We calculated the maximum gap near the Fermi level and maximum atomic spin moment of 6 point defects in crystals that contain zinc with LDA in VASP and give the results in the table. All structures used here come from an earlier relaxation with PBE.

| crystal | crystal structure | defect | max. gap near the Fermi level (eV) | max. spin moment of an atom (μB) |
|---|---|---|---|---|
| ZnCdTe2 | P3m1 | 25% Mn, +2% biaxial strain in the (0001) plane | 0.429 | 4.2 |
| ZnCdGe2O6 | R3 | Ge vacancy (site 1 of 2), cell of 39 atoms | 1.302 | 0.4 |
| NaYZnN2 | I4mm | Au-doped, cell of 25 atoms | 0.747 | 0.3 |
| ZnO | wurtzite | N-doped, cell of 36 atoms | 0.509 | 0.3 |
| ZnBeO2 | I-42d | Zn vacancy, cell of 31 atoms | 2.394 | 0.4 |
| MgZnO2 | Pmn2_1 | Mg vacancy, cell of 31 atoms | 1.929 | 0.3 |

The maximum atomic spin moments do not follow the maximum gaps near the Fermi level in any clear way in these data. Of the crystals in the table, the Zn vacancy in ZnBeO2 has the largest maximum gap near the Fermi level, 2.394 eV, and ZnCdTe2 with 25% Mn the smallest, 0.429 eV.